Crystals that contain nickel: volume per atom, elastic constant C11, elastic constant C12 and transverse speed of sound

The table listed the volume per atom, elastic constant C11, elastic constant C12 and transverse speed of sound of 11 crystals that contain nickel, calculated with SevenNet-l3i5 in SevenNet.

| crystal | structure | volume per atom (Å³) | C11 (GPa) | C12 (GPa) | transverse speed of sound (km/s) |
|---|---|---|---|---|---|
| NiRuSi2 | P4/mmm | 12.07 | 306.5 | 230.8 | 2.6 |
| AlNiRu2 | Heusler | 12.98 | 269.7 | 222.2 | 2.5 |
| CoNiPt2 | I-4m2 | 13.48 | 281.5 | 219.3 | 2.2 |
| Ni2WSn | Heusler | 14.19 | 229.3 | 193.1 | 1.8 |
| Cr6FeNi | Pm-3 | 11.49 | 346.9 | 181.3 | 3.0 |
| CrNi4 | I4/m | 10.92 | 311.8 | 162.3 | 3.1 |
| CoNi4 | I4/m | 10.82 | 328.0 | 154.9 | 3.3 |
| FeNiRu2Si8 | R3m | 13.91 | 158.0 | 130.7 | 2.0 |
| Ni2Pd | P-3m1 | 12.67 | 275.7 | 124.5 | 2.6 |
| Al5Ni | P4/mmm | 14.77 | 162.9 | 97.5 | 2.8 |
| Sr2NiCuSb2 | P-6m2 | 25.84 | 102.6 | 58.9 | 2.0 |

CoNi4 showed the highest transverse speed of sound in the table (3.3 km/s), while the lowest transverse speed of sound, 1.8 km/s, was found for Ni2WSn. The crystals with the higher transverse speed of sound generally had the smaller volume per atom. Not every crystal followed this tendency. Al5Ni, with a transverse speed of sound of 2.8 km/s, had a higher transverse speed of sound than AlNiRu2 (2.5 km/s), yet its volume per atom of 14.77 Å³ was larger than the 12.98 Å³ of AlNiRu2.